For 7 crystals that contain fluorine, the table gives the static permittivity, birefringence, refractive index and band gap. These are calculated values, obtained with PBEsol in VASP.

\begin{tabular}{lrrrrr}
\hline
crystal & structure & static relative permittivity & birefringence, extraordinary less ordinary index & long-wavelength refractive index & band gap (eV) \\
\hline
CaBrF & P4/nmm & 9 & -0.082 & 1.8 & 5.06 \\
CsKGeF6 & P3m1 & 7 & -0.020 & 1.4 & 6.01 \\
BaF2 & P-62m & 13 & -0.015 & 1.6 & 6.35 \\
CaSnF6 & Fm-3m & 5 & 0.000 & 1.4 & 5.56 \\
ZnCd2F6 & P-3m1 & 20 & 0.006 & 1.7 & 2.74 \\
MgCdF4 & P4/mmm & 10 & 0.010 & 1.6 & 3.78 \\
CsBrF & I4/mmm & 10 & 0.437 & 1.7 & 2.58 \\
\hline
\end{tabular}

Crystals with a larger band gap mostly have a lower birefringence. BaF2 and CaBrF go against the tendency. Although the band gap of BaF2 is larger (6.35 eV versus 5.06 eV), its birefringence is higher than that of CaBrF (-0.015 versus -0.082). Of all the crystals in the table, BaF2 has the largest band gap, 6.35 eV, and CsBrF the smallest, 2.58 eV.